### Effective electron mass and minimum direct gap of crystals that contain iodine

Using FLEUR with LDA (VWN), we computed the effective electron mass and minimum direct gap of 6 crystals that contain iodine. The results are listed in the table. All crystals had first been relaxed with PBE+D3(BJ), and these structures were then used for the calculations. The column with the mean atomic mass was added from the formulas and was not an output of the calculations.

| crystal | structure | electron mass (mₑ) | minimum direct gap (eV) | mean atomic mass (u) |
|---|---|---|---|---|
| MgI2 | CdI2 type | 0.46 | 3.480 | 92.7 |
| Be2PI | P3m1 | 0.48 | 2.702 | 44.0 |
| CdPbI4 | P2/m | 0.49 | 2.379 | 137.9 |
| Be2AsI | P3m1 | 0.40 | 1.906 | 55.0 |
| La2I3Cl3 | Amm2 | 1.42 | 1.768 | 95.6 |
| ZnHgI4 | P-4m2 | 0.20 | 1.342 | 128.9 |

La2I3Cl3 had the largest effective electron mass of all the crystals, 1.42 mₑ, whereas the effective electron mass of ZnHgI4 was the smallest, 0.20 mₑ. No clear relation between effective electron mass and minimum direct gap could be seen in this table.